### Table of density of states near the Fermi level and Fermi velocity for crystals of space group I4/mmm that contain platinum

This table holds the density of states near the Fermi level and Fermi velocity of 6 crystals of space group I4/mmm that contain platinum. The numbers come from PBEsol calculations run in Quantum ESPRESSO 7.5. Before these calculations, the structures were relaxed with a different method, PBE. The mean atomic mass does not come from the calculations. You can get it from the formula alone.

```
crystal  DOS within 0.2 eV of the Fermi level (states/eV per atom)  mean atomic mass (u)  mean Fermi velocity (×10⁵ m/s)
Pt2Si                                                        0.253                   139                          10.442
Cu2Pt                                                        0.391                   107                           7.592
TaAl2Pt                                                      0.590                   107                           3.445
PtRu2                                                        0.905                   132                           5.297
Ni2Pt                                                        1.628                   104                           2.811
Pd2Pt                                                        2.088                   136                           2.839
```

Compare the density of states near the Fermi level and Fermi velocity columns. Mostly, where the density of states near the Fermi level is higher, the Fermi velocity is lower. Not all crystals follow it. PtRu2 has a higher density of states near the Fermi level than TaAl2Pt, 0.905 states/eV per atom versus 0.590 states/eV per atom. Its Fermi velocity, however, is higher: 5.297 ×10⁵ m/s versus 3.445 ×10⁵ m/s. Pt2Si has the lowest density of states near the Fermi level of all entries. Pd2Pt has the highest density of states near the Fermi level.